Each row gives the calculated elastic constant C44, shear modulus and Debye temperature of one of 11 crystals of space group P4/mmm that contain platinum (PET-OMat-S, UPET 0.3.1).

```
crystal	C44 (GPa)	shear modulus (GPa)	elastic Debye temperature (K)
Ni3PtRu4	167.92	113.10	427.3
Co2NiPt	130.36	100.60	405.7
Fe3Pd2Pt	101.10	79.74	363.8
Mn4Co3Pt	107.34	79.14	408.4
MnCoPt6	97.85	74.75	277.5
MnPt	88.84	67.77	298.1
Al6NiPtRh4	101.27	67.12	394.7
Al6CoNi4Pt	109.01	66.96	437.5
Ti2AuPt	89.76	64.01	298.2
Fe9CoPt2	108.25	61.10	347.1
AlInPt5	59.72	51.24	235.8
```

In most pairs of crystals, the one with the higher Debye temperature also has the higher elastic constant C44. Al6NiPtRh4 goes against this: its Debye temperature is higher than that of Fe9CoPt2 (394.7 K against 347.1 K), yet its elastic constant C44 is lower (101.27 GPa against 108.25 GPa). At the extremes of Debye temperature stand Al6CoNi4Pt with 437.5 K and AlInPt5 with 235.8 K.